Density and volume per atom across crystals of space group Pmmn

For 12 crystals of space group Pmmn, density and volume per atom were calculated with PBE using VASP 6.6.1. The results are tabulated below. The mean atomic mass is derived from the formula rather than computed.

```
crystal	density (g/cm³)	volume per atom (Å³)	mean atomic mass (u)
Li2H	0.7	11.7	5.0
NaBe3	1.4	15.3	12.5
Al2O5	2.8	11.4	19.1
SiB	2.7	11.9	19.4
NaF	2.7	12.9	21.0
Si	3.1	14.9	28.1
GaAlN2	5.7	9.1	31.2
GaH	4.7	12.4	35.4
Si3Br	2.8	24.4	41.0
BAs	4.6	15.4	42.9
SnO	5.9	18.9	67.4
DyMgF	5.5	20.9	68.6
```

Where the volume per atom is larger, the mean atomic mass is mostly higher as well. The trend does not hold for NaBe3 and GaAlN2. With 15.3 Å³ against 9.1 Å³, the volume per atom of NaBe3 is larger, while its mean atomic mass, 12.5 u against 31.2 u, is lower. The volume per atom ranges from 9.1 Å³ for GaAlN2 to 24.4 Å³ for Si3Br. For NaBe3 and BAs, the volume per atom is nearly equal (15.3 Å³, 15.4 Å³), whereas the mean atomic mass is clearly not (12.5 u, 42.9 u).